# Band gap and volume per atom of crystals of space group P4mm that contain oxygen

The band gap and volume per atom of 9 crystals of space group P4mm that contain oxygen were calculated with GPAW at the r2SCAN level and are collected in the table.

```
crystal	band gap (eV)	volume per atom (Å³)
NaTiO3	0.0	13.09
ZrTiGe2O6	1.7	13.13
LiSnO3	0.0	13.15
Ti2GePbO6	1.6	13.25
Ti2SnPbO6	1.1	13.35
Ti2SiPbO6	0.4	13.50
HfTiPb2O6	2.8	13.57
Ba2ZrTiO6	2.8	13.99
PbZrO3	2.6	14.57
```

On the whole, the volume per atom is larger where the band gap is larger. The tendency does not hold for ZrTiGe2O6 against Ti2SiPbO6: the band gap is larger for ZrTiGe2O6 (1.7 eV against 0.4 eV), whereas its volume per atom is smaller (13.13 Å³ against 13.50 Å³).